Computed volume per atom and density of elemental crystals

For 12 elemental crystals, the volume per atom and density given below were calculated with PBEsol using VASP.

```json
[
  {"crystal": "Ca", "structure": "P3_121", "volume per atom (Å³)": 40.24, "density (g/cm³)": 1.7},
  {"crystal": "Na", "structure": "P4/mmm", "volume per atom (Å³)": 38.31, "density (g/cm³)": 1.0},
  {"crystal": "Si", "structure": "Fmmm", "volume per atom (Å³)": 14.24, "density (g/cm³)": 3.3},
  {"crystal": "Rb", "structure": "Cmce", "volume per atom (Å³)": 88.61, "density (g/cm³)": 1.6},
  {"crystal": "Cu", "structure": "Pm-3n", "volume per atom (Å³)": 11.66, "density (g/cm³)": 9.1},
  {"crystal": "Y", "structure": "P6_3/mmc", "volume per atom (Å³)": 30.75, "density (g/cm³)": 4.8},
  {"crystal": "Ag", "structure": "Cmce", "volume per atom (Å³)": 18.05, "density (g/cm³)": 9.9},
  {"crystal": "Sr", "structure": "P3_121", "volume per atom (Å³)": 51.88, "density (g/cm³)": 2.8},
  {"crystal": "Si", "structure": "Cmce", "volume per atom (Å³)": 16.55, "density (g/cm³)": 2.8},
  {"crystal": "Cs", "structure": "P6_3/mmc", "volume per atom (Å³)": 108.04, "density (g/cm³)": 2.0},
  {"crystal": "Bi", "structure": "fcc", "volume per atom (Å³)": 30.09, "density (g/cm³)": 11.5},
  {"crystal": "Ni", "structure": "Pm-3m", "volume per atom (Å³)": 12.07, "density (g/cm³)": 8.1}
]
```

- Comparing any two crystals, the one with the larger volume per atom usually has the lower density.
- Cs and Na go against this tendency: Cs has the larger volume per atom (108.04 Å³ against 38.31 Å³), yet its density, 2.0 g/cm³, is higher than that of Na, 1.0 g/cm³.
- The mean atomic mass of Cs is 132.9 u, compared with 23.0 u for Na. This explains why Cs is denser even though its atoms take up more room, because density equals mean atomic mass divided by volume per atom.
- Another exception is Bi compared with Si (Fmmm). Although Bi has the larger volume per atom, 30.09 Å³ against 14.24 Å³ for Si (Fmmm), it has a higher density: 11.5 g/cm³ against 3.3 g/cm³.
- Heavier atoms make Bi denser than Si (Fmmm). The mean atomic mass is 209.0 u for Bi and 28.1 u for Si (Fmmm), and this more than offsets the larger volume per atom of Bi.